We report calculated band gaps for 8 crystals that contain sulfur. Calculations used MS2 in GPAW. The calculations used structures relaxed at the r2SCAN level. The mean atomic masses listed are formula-based values, not calculation results.

```
crystal     structure  mean atomic mass (u)  band gap (eV)
Ag3SBr           Fmm2                  87.1           0.59
Cd4Se3S          P3m1                  89.8           0.99
Hg4Se3S          P3m1                 133.9           0.00
ZrTiSn2S8        C2/m                  52.7           0.57
Zn4Se3S          P3m1                  66.3           1.75
LiBiS2           R-3m                  70.0           1.58
BaTiS3       P6_3/mmc                  56.3           0.00
Cd3Pb3SeS5       P3m1                  99.8           0.62
```

Moving down the group, the band gap drops without interruption (Zn4Se3S 1.75 eV, Cd4Se3S 0.99 eV, Hg4Se3S 0.00 eV). Within this table, mean atomic mass does not follow band gap in any evident way.